Here we look at 19 crystals that contain germanium. For each one, the table gives the density and effective electron mass, calculated with r2SCAN using GPAW.

```
crystal,structure,density (g/cm³),electron mass (mₑ)
HfPtGe,half-Heusler,12.8,0.97
Hf2GeSnO8,P2,8.3,0.51
HfSiGePbO8,P-1,7.8,0.36
Ge3Sn3N8,C2,6.3,0.15
SiGe5N8,F-43m,6.2,0.36
ZrGeO4,P4/nbm,6.1,1.13
SiGe3O8,P2/m,5.8,0.31
Si2GeSnO8,Cmm2,5.6,0.34
TlGeI3,cubic perovskite,5.5,0.06
Zn2SiGeSb4,Pc,5.4,0.22
GeSe2,I-42d,4.6,0.72
RbGeI3,cubic perovskite,4.3,0.08
Si5Ge6Sn,Pm,4.3,0.27
ZrGeSn2Se4S4,C2,3.9,0.80
Be2GeSnP4,I-4,3.7,0.36
Si2GeCO8,C2,3.2,0.60
SiGeO4,C2,3.0,0.61
NaGeNO,R3m,2.9,0.35
Si2GeSnO8,P3m1,2.5,0.61
```

The effective electron mass does not follow the density in any clear way for these crystals. Of all the crystals in the table, ZrGeO4 has the largest effective electron mass, 1.13 mₑ, and TlGeI3 has the smallest, 0.06 mₑ.

A word of caution: whether all of these crystals can be made is not something these calculations can show. Some of them are only on paper.